## Computed band gap and formation energy for crystals of space group Cc

The table lists 13 crystals of space group Cc. For each crystal it gives the band gap and formation energy. All values were calculated with r2SCAN in VASP 6.6.1.

| crystal | band gap (eV) | formation energy (eV/atom) |
|---|---|---|
| Ni2BC | 0.0 | 0.174 |
| AlGa2Cd3Bi3Te3 | 0.0 | -0.269 |
| InCuTeS | 0.5 | -0.484 |
| Pd3PtSi3Ge | 0.0 | -0.525 |
| Ni3IrSi4 | 0.0 | -0.559 |
| InCuSeS | 0.3 | -0.603 |
| TaNb3P4 | 0.0 | -1.080 |
| SnO2 | 2.8 | -1.419 |
| Na4PbO3 | 2.4 | -1.445 |
| WSnO5 | 1.9 | -1.987 |
| Ti2N2O | 1.7 | -2.128 |
| SnSiO4 | 3.7 | -2.228 |
| Ca2YNbO6 | 3.8 | -3.299 |

Ni2BC has the highest formation energy in the table, at 0.174 eV/atom. Ca2YNbO6 has the lowest, at -3.299 eV/atom. The formation energy mostly falls as the band gap grows. A few crystals may break this pattern. An exception: InCuTeS has a band gap of 0.5 eV, above the 0.0 eV of TaNb3P4. Its formation energy, -0.484 eV/atom, is higher than the -1.080 eV/atom of TaNb3P4. Consider the 6 crystals that contain oxygen. On average their formation energy is -2.084 eV/atom. The other crystals average -0.478 eV/atom. Some of these crystals exist only on paper. Whether all of them can be made is not shown by such calculations.